With r2SCAN+D3(BJ) in VASP, the densities of states near the Fermi level were calculated for 14 crystals that contain lead. The table collects the results. Before these calculations, the crystal structures had been relaxed with r2SCAN. Of the listed quantities, only the mean atomic mass is not a calculated result, since the formula fixes it.

```
crystal,mean atomic mass (u),DOS within 0.2 eV of the Fermi level (states/eV per atom)
Si3Sn6Pb (Cm),100,0.02
CuPbSe2 (P4/mmm),107,0.58
CuPbS2 (P4/mmm),84,0.55
Cu2Pb (I4/mmm),111,0.39
Mg4PbSb2P2 (P4/mmm),68,0.58
GePb2C (R3m),125,0.23
SiPb7 (P3m1),185,0.31
BePbTeC (I2_12_12_1),89,0.36
CuPbTe2 (P4/mmm),131,0.63
SiSn2Pb (R3m),118,0.09
LaAlPb (I4_1md),124,0.35
GePb5C4 (P3m1),116,0.22
Zn2PbN2 (P2/m),73,0.17
Mg4PbAs2P2 (P4/mmm),57,0.63
```

Knowing the mean atomic mass of a crystal here says little about its density of states near the Fermi level. The density of states near the Fermi level increases steadily down the group: CuPbS2 0.55 states/eV per atom, CuPbSe2 0.58 states/eV per atom, CuPbTe2 0.63 states/eV per atom. Of the entries, 3 contain silicon. Their mean density of states near the Fermi level is 0.14 states/eV per atom, while the remaining crystals average 0.43 states/eV per atom.